**Table of density of states near the Fermi level and work function for films with (010) faces**

Here you will find 10 films with (010) faces, each with its density of states near the Fermi level and work function as calculated in the unnamed plane-wave code at the r2SCAN+rVV10 level. The structures used here come from an earlier relaxation with r2SCAN.

\begin{tabular}{lrrrr}
\hline
crystal & crystal structure & film & DOS within 0.2 eV of the Fermi level (states/eV per atom) & work function (eV) \\
\hline
Fe6Co5Ni(010) & Cmmm & 17.8 Å & 0.601 & 5.0 \\
Nb4CN(010) & P2\_1/m & 7.8 Å & 0.721 & 3.5 \\
Ni3Ag2Sn2(010) & Cm & 10.0 Å & 0.609 & 4.6 \\
HfCoNiSi2(010) & C2/m & 7.4 Å & 0.837 & 4.8 \\
NiPt3Si4(010) & P2\_1/m & 5.3 Å & 0.422 & 4.8 \\
TiNbCN(010) & C2/m & 7.7 Å & 0.414 & 3.5 \\
TiRuO4(010) & Cmmm & 13.2 Å & 0.323 & 6.0 \\
Sc2Pt3Si2(010) & Pbam & 13.0 Å & 0.386 & 3.7 \\
Ni3Sn3Bi(010) & Cm & 4.1 Å & 0.656 & 4.4 \\
ZrHfCo4Si4(010) & C2/m & 5.5 Å & 0.929 & 4.6 \\
\hline
\end{tabular}

The highest density of states near the Fermi level belongs to ZrHfCo4Si4(010), and the lowest to TiRuO4(010). No clear link between the density of states near the Fermi level and the work function shows up in these results. Splitting the table helps here: 3 crystals contain cobalt, with a mean density of states near the Fermi level of 0.789 states/eV per atom, against 0.504 states/eV per atom for the others. With a density of states near the Fermi level of 0.422 states/eV per atom, NiPt3Si4(010) is very close to TiNbCN(010) at 0.414 states/eV per atom. In work function, however, the two are well apart, at 4.8 eV and 3.5 eV.